This table gives the densities of states near the Fermi level of 16 crystals that contain carbon, as obtained from PBEsol calculations carried out in Quantum ESPRESSO. Unlike the other columns, the mean atomic mass does not come from the calculations but simply from the formula.

```
crystal            DOS within 0.2 eV of the Fermi level (states/eV per atom)  mean atomic mass (u)
Ta4BC (I422)                                                            0.49                   124
WC (wurtzite)                                                           0.23                    98
TaGeSnC (P3m1)                                                          0.64                    96
TiTa4VC4 (C2/m)                                                         0.25                    87
Ge3Sn5C2 (I-4m2)                                                        0.12                    84
ZrHf2C3 (P-3m1)                                                         0.14                    81
AlAu2BC2 (P-6m2)                                                        0.27                    76
TiTa3NbC5 (R3m)                                                         0.29                    74
Hf2TiC2N (I4mm)                                                         0.23                    74
ZrHfC2 (P4/nmm)                                                         0.14                    73
Zr3Hf2C5 (R-3m)                                                         0.15                    69
Mo2C (P-31m)                                                            0.64                    68
Si3Ge2SnC2 (Pmm2)                                                       0.23                    47
Sc2C (I4_1/amd)                                                         0.76                    34
Ti2CrCN2 (P-3m1)                                                        0.31                    31
Si2C (P3m1)                                                             0.22                    23
```

At the two ends of the range in density of states near the Fermi level are Sc2C, with 0.76 states/eV per atom, and Ge3Sn5C2, with 0.12 states/eV per atom. For these crystals, the density of states near the Fermi level and the mean atomic mass appear to vary independently of each other. The 3 crystals that contain zirconium have a mean density of states near the Fermi level of 0.14 states/eV per atom, compared with 0.36 states/eV per atom for the remaining crystals.